# Computed mean nearest-neighbour distance and elastic constant C13 of crystals that contain selenium

PBE+D3(BJ) calculations with the unnamed code were performed for 8 crystals that contain selenium, and the resulting mean nearest-neighbour distance and elastic constant C13 are given in the table.

```
crystal,mean nearest-neighbour distance (Å),C13 (GPa)
PtSnSe2S2 (P3m1),2.54,20.2
SnTeSe (P3m1),2.90,49.4
GaInSe2 (R3m),2.57,11.9
TeSe3 (P3_121),2.51,29.9
Zr2Hf3Se10 (P-3m1),2.68,9.0
Mo2TeSeS2 (R3m),2.48,18.9
GeSnSe4 (P-3m1),2.66,22.0
TiSeS (P3m1),2.45,14.6
```

The mean nearest-neighbour distances range from 2.45 Å for TiSeS to 2.90 Å for SnTeSe. The elastic constant C13 and the mean nearest-neighbour distance of the listed crystals do not appear to be correlated in any clear way.